### Values of transverse speed of sound and longitudinal speed of sound in crystals of space group Cmc2_1

Calculations with PET-MAD-S 1.6, run in UPET, provide the transverse speed of sound and longitudinal speed of sound of the 16 crystals of space group Cmc2_1 below.

```json
[
  {"crystal": "In2BN3", "transverse speed of sound (km/s)": 3.764, "longitudinal speed of sound (km/s)": 6.950},
  {"crystal": "WAs2", "transverse speed of sound (km/s)": 3.125, "longitudinal speed of sound (km/s)": 5.195},
  {"crystal": "InB2N3", "transverse speed of sound (km/s)": 5.505, "longitudinal speed of sound (km/s)": 9.632},
  {"crystal": "Si3GeC2", "transverse speed of sound (km/s)": 5.492, "longitudinal speed of sound (km/s)": 8.973},
  {"crystal": "Li2La2Si2Ge", "transverse speed of sound (km/s)": 2.926, "longitudinal speed of sound (km/s)": 4.943},
  {"crystal": "Mg2AsN3", "transverse speed of sound (km/s)": 4.502, "longitudinal speed of sound (km/s)": 7.895},
  {"crystal": "Mg3Se2S", "transverse speed of sound (km/s)": 2.479, "longitudinal speed of sound (km/s)": 5.065},
  {"crystal": "Si3Ge2C", "transverse speed of sound (km/s)": 4.366, "longitudinal speed of sound (km/s)": 7.280},
  {"crystal": "K2SeS2", "transverse speed of sound (km/s)": 2.118, "longitudinal speed of sound (km/s)": 3.648},
  {"crystal": "CsKSe3", "transverse speed of sound (km/s)": 1.523, "longitudinal speed of sound (km/s)": 2.643},
  {"crystal": "Ag2SnTe2Se", "transverse speed of sound (km/s)": 1.311, "longitudinal speed of sound (km/s)": 3.070},
  {"crystal": "Ga3As2N", "transverse speed of sound (km/s)": 3.124, "longitudinal speed of sound (km/s)": 5.378},
  {"crystal": "BaSrSi2N4", "transverse speed of sound (km/s)": 2.559, "longitudinal speed of sound (km/s)": 5.500},
  {"crystal": "SrZnF4", "transverse speed of sound (km/s)": 2.474, "longitudinal speed of sound (km/s)": 4.866},
  {"crystal": "Ba2YScSe5", "transverse speed of sound (km/s)": 2.156, "longitudinal speed of sound (km/s)": 3.812},
  {"crystal": "In3As2P", "transverse speed of sound (km/s)": 2.289, "longitudinal speed of sound (km/s)": 4.262}
]
```

No crystal here exceeds InB2N3 in longitudinal speed of sound (9.632 km/s), and none falls below CsKSe3 (2.643 km/s). As a rule, the transverse speed of sound is higher where the longitudinal speed of sound is higher, with some exceptions. BaSrSi2N4 runs against this trend. Its longitudinal speed of sound is higher than that of WAs2 (5.500 km/s against 5.195 km/s), yet its transverse speed of sound is lower (2.559 km/s against 3.125 km/s). The mean longitudinal speed of sound is 3.648 km/s for the 5 crystals that contain selenium and 6.443 km/s for all other entries.